Computed ionisation energy and minimum direct gap for films that contain aluminium

Using PBE in CP2K, ionisation energy and minimum direct gap were calculated for 10 films that contain aluminium, and the table gives the results. The crystal structures were relaxed beforehand with another method, PBEsol.

| crystal | crystal structure | film | ionisation energy (eV) | minimum direct gap (eV) |
|---|---|---|---|---|
| AlBP2(11-20) | R3m | 3.5 Å | 5.714 | 1.6 |
| ScAlN2(110) | P4/mmm | 6.4 Å | 3.637 | 1.3 |
| MgAlInO4(11-20) | R3m | 4.9 Å | 5.718 | 1.8 |
| AlGaInSb3(100) | Imm2 | 11.1 Å | 4.588 | 0.6 |
| Al2In3SbAs4(010) | Cm | 6.4 Å | 5.039 | 0.7 |
| AlGaIn2O6(11-20) | R-3 | 7.9 Å | 6.566 | 1.4 |
| TaAlO4(010) | Pbcn | 16.9 Å | 6.990 | 3.3 |
| Al2InAs3(11-20) | P3m1 | 8.2 Å | 5.249 | 1.4 |
| AlAgS2(11-20) | P3m1 | 5.2 Å | 5.531 | 1.1 |
| AlGaIn3As5(010) | Cm | 6.3 Å | 4.998 | 0.6 |

On the whole, the crystals with a higher ionisation energy are also those with a larger minimum direct gap, with some exceptions. Compare Al2In3SbAs4(010) with ScAlN2(110): Al2In3SbAs4(010) has the higher ionisation energy, 5.039 eV against 3.637 eV, and still its minimum direct gap (0.7 eV) is smaller than that of ScAlN2(110) (1.3 eV). For the 3 crystals that contain oxygen, the mean ionisation energy comes to 6.425 eV. The other crystals give a mean of 4.965 eV.